## Table of mean nearest-neighbour distance, density and formation energy for crystals that contain tungsten

Using MACE 0.3.16 with MACE-MPA-0+D3(BJ), we calculated the mean nearest-neighbour distance, density and formation energy for 9 crystals that contain tungsten. The table shows what came out.

| crystal | structure | mean nearest-neighbour distance (Å) | density (g/cm³) | formation energy (eV/atom) |
|---|---|---|---|---|
| W3MoTe3Se5 | Pm | 2.5787 | 8.9 | −0.4188 |
| WSeS | Cm | 2.4568 | 8.6 | −0.7608 |
| W2SeS3 | P-3m1 | 2.4297 | 8.1 | −0.8558 |
| WMoSe4 | P-6m2 | 2.5370 | 8.0 | −0.6479 |
| WMoTe2S2 | P-6m2 | 2.5690 | 8.0 | −0.5310 |
| W2MoSe3S3 | Cm | 2.4475 | 7.7 | −0.7919 |
| W2MoSeS5 | Cm | 2.4196 | 7.2 | −0.9026 |
| WMo3Se4S4 | R3m | 2.4452 | 6.8 | −0.8188 |
| WMo3SeS7 | Cm | 2.4148 | 5.9 | −0.9425 |

Of the crystals in the table, W3MoTe3Se5 has the highest density, at 8.9 g/cm³, and WMo3SeS7 has the lowest density, at 5.9 g/cm³. As a rule of thumb for this table, the density is higher in crystals whose formation energy is higher. WMoTe2S2 and WSeS go against this. Although WMoTe2S2 has the higher formation energy of the two, −0.5310 eV/atom against −0.7608 eV/atom, its density is lower, 8.0 g/cm³ against 8.6 g/cm³.